This table holds the mean nearest-neighbour distance and surface energy of 7 films that contain zirconium. The numbers come from PET-OMAD-S calculations run in UPET.

```
crystal         crystal structure    film  mean nearest-neighbour distance (Å)  surface energy (J/m²)
ZrHfCN(11-20)                 R3m   4.9 Å                                2.212                    3.5
Ca2ZrSnS6(010)             P2_1/c  10.5 Å                                2.511                    0.6
ZrTe(11-20)               WC type   7.6 Å                                2.848                    1.1
Zr2Au(100)                 I4/mmm   8.3 Å                                2.874                    1.9
ZrTa2N3(10-10)              P-62m  18.3 Å                                2.098                    2.9
ZrMoP2(11-20)               P-6m2   8.2 Å                                2.438                    2.2
YZrN2(11-20)                 R-3m  13.2 Å                                2.230                    2.5
```

Of all crystals in the table, Zr2Au(100) has the largest mean nearest-neighbour distance (2.874 Å). ZrTa2N3(10-10) has the smallest mean nearest-neighbour distance (2.098 Å). As a rule, a higher surface energy comes with a smaller mean nearest-neighbour distance. There may be exceptions. Not all crystals follow it. Zr2Au(100) has a higher surface energy than Ca2ZrSnS6(010), 1.9 J/m² versus 0.6 J/m². Its mean nearest-neighbour distance, however, is larger: 2.874 Å versus 2.511 Å.